Using PBE+D4 as implemented in CP2K, the band gap and density were calculated for 9 crystals of two elements. The results are shown below.

| crystal | structure | band gap (eV) | density (g/cm³) |
|---|---|---|---|
| CuSe | zinc blende | 0.0 | 5.826 |
| CaF2 | Pmc2_1 | 6.2 | 2.941 |
| MgAu | CsCl type | 0.0 | 10.435 |
| CsH | rock salt | 2.3 | 3.529 |
| CaHg5 | F-43m | 0.0 | 11.243 |
| CaF2 | rutile | 6.7 | 2.623 |
| Mg3Sb2 | P-3m1 | 0.2 | 3.991 |
| BaHg | CsCl type | 0.0 | 7.881 |
| HgF2 | rutile | 0.9 | 7.625 |

Here the density and the band gap tend to move in opposite directions. Check HgF2 and CuSe for yourself. HgF2 has the higher density (7.625 g/cm³, against 5.826 g/cm³ for CuSe), yet its band gap (0.9 eV) is larger than that of CuSe (0.0 eV). The 3 crystals that contain fluorine have a mean band gap of 4.6 eV. The others have a mean of 0.4 eV.